Calculated mean nearest-neighbour distance, density and density of states near the Fermi level (method PBEsol, code GPAW 26.7.0) are tabulated for 16 crystals of space group Amm2 that contain phosphorus. The mean atomic mass is not a result of the calculations. It follows from the formula.

```
crystal	mean nearest-neighbour distance (Å)	density (g/cm³)	DOS within 0.2 eV of the Fermi level (states/eV per atom)	mean atomic mass (u)
TaRe2WP4	2.4366	12.5	0.50	108
ZnSn5BiAsP2	2.6107	6.5	0.44	100
ZnCd5BiAsP2	2.5169	6.6	0.10	97
TaReMoP3	2.4505	10.6	0.42	93
W3Mo3B2P2	2.2561	12.1	0.55	92
TaWMo2P4	2.4483	9.7	0.39	85
TaNb2WP4	2.4844	9.2	0.32	84
Sc3Ir2RuP3	2.5050	8.9	0.51	79
TaNbMoP3	2.4873	8.5	0.34	77
TaNb2P3	2.5222	8.2	0.20	77
TaCr2WP4	2.3645	9.1	0.44	74
ZnCu5BiAsP2	2.3914	7.7	0.41	73
CuPS2	2.3485	4.3	0.32	40
Li4SiPbP4	2.4072	3.5	0.23	39
Li4SiSnP4	2.3967	2.7	0.22	30
Li4SiGeP4	2.3758	2.4	0.21	25
```

In the table, ZnCd5BiAsP2 has the lowest density of states near the Fermi level, 0.10 states/eV per atom, and W3Mo3B2P2 the highest, 0.55 states/eV per atom. A higher density mostly goes with a higher density of states near the Fermi level. TaNb2WP4 has a higher density than ZnSn5BiAsP2, 9.2 g/cm³ against 6.5 g/cm³, but a lower density of states near the Fermi level, 0.32 states/eV per atom against 0.44 states/eV per atom. This runs against the trend.